This table holds calculated electron affinity, energy above the bulk and layer spacing for 16 sheets that contain selenium. The method was r2SCAN+D3(BJ), run in the unnamed plane-wave code.

```
crystal         form  electron affinity (eV)  energy above the bulk (J/m²)  layer spacing (Å)
Sn3TeSe8    2 layers                     5.4                         0.301              6.327
Nb2SeS3Br4  2 layers                     4.2                         0.269              6.497
AgBiP2Se6   4 layers                     4.0                         0.310              6.676
Hf2SeS3     3 layers                     5.1                         0.340              5.999
Sn2SeS3     3 layers                     5.2                         0.315              6.034
Hf3Se5S     2 layers                     5.0                         0.351              6.195
Al2Se5      2 layers                     3.9                         0.296              6.326
Zr2HfSe6    2 layers                     5.1                         0.360              6.205
HfSe2       4 layers                     5.1                         0.336              6.359
As2Se3      2 layers                     3.8                         0.351              5.034
HfTi2Se6    2 layers                     5.4                         0.414              6.110
HfTiSe4     2 layers                     5.4                         0.394              6.138
HfTiSe2S2   3 layers                     5.6                         0.387              5.997
Ga3InSe4    2 layers                     4.0                         0.270              8.143
Bi2TeSe2    2 layers                     4.7                         0.325              9.965
SbSe2       2 layers                     3.9                         0.418              5.173
```

Of all the crystals here, SbSe2 has the highest energy above the bulk: 0.418 J/m². At the other end sits Nb2SeS3Br4, with 0.269 J/m². Compare the layer spacing with the energy above the bulk. In most cases the crystal whose layer spacing is larger has the lower energy above the bulk. Compare HfTi2Se6 and As2Se3. HfTi2Se6 has the larger layer spacing, 6.110 Å against 5.034 Å. But its energy above the bulk, 0.414 J/m², is higher than the 0.351 J/m² of As2Se3. The same happens with Zr2HfSe6 and Sn2SeS3. Of the two, Zr2HfSe6 has the larger layer spacing: 6.205 Å as against 6.034 Å. But the energy above the bulk of Zr2HfSe6 is higher than that of Sn2SeS3, at 0.360 J/m² as against 0.315 J/m². Take the averages. The 3 crystals that contain titanium come to 0.398 J/m² in energy above the bulk, and the rest to 0.326 J/m². Sn2SeS3 and HfTiSe2S2 have almost the same layer spacing: 6.034 Å and 5.997 Å. Their energy above the bulk differs clearly, 0.315 J/m² against 0.387 J/m².